We calculated the volume per atom, Drude plasma energy, product of resistivity and mean free path and density of states near the Fermi level of 7 crystals that contain scandium with r2SCAN, using the unnamed code. The results are collected in the table.

| crystal | structure | volume per atom (Å³) | Drude plasma energy (eV) | resistivity × mean free path (×10⁻¹⁶ Ω m²) | DOS within 0.2 eV of the Fermi level (states/eV per atom) |
|---|---|---|---|---|---|
| ScPd3 | Cu3Au type | 15.7 | 4.896 | 11.87 | 0.6 |
| Sc2ZnGa | P4/mmm | 18.5 | 3.953 | 14.29 | 0.6 |
| Sc3InO | Pm-3m | 17.4 | 3.440 | 14.78 | 0.7 |
| Sc3Sb2S | P-3m1 | 22.7 | 3.230 | 25.51 | 0.3 |
| ScP | rock salt | 18.8 | 2.694 | 49.33 | 0.1 |
| Sc2GeTe | R-3m | 23.4 | 2.140 | 61.80 | 0.1 |
| Sc3CuO | Pm-3m | 16.1 | 1.901 | 27.77 | 1.0 |

The volume per atom ranges from 15.7 Å³ for ScPd3 to 23.4 Å³ for Sc2GeTe. As a rule, the volume per atom is smaller where the density of states near the Fermi level is higher, though the rule is not strict. Compare Sc3InO with ScPd3. The density of states near the Fermi level of Sc3InO is higher (0.7 states/eV per atom against 0.6 states/eV per atom), while its volume per atom is larger (17.4 Å³ against 15.7 Å³), contrary to the tendency.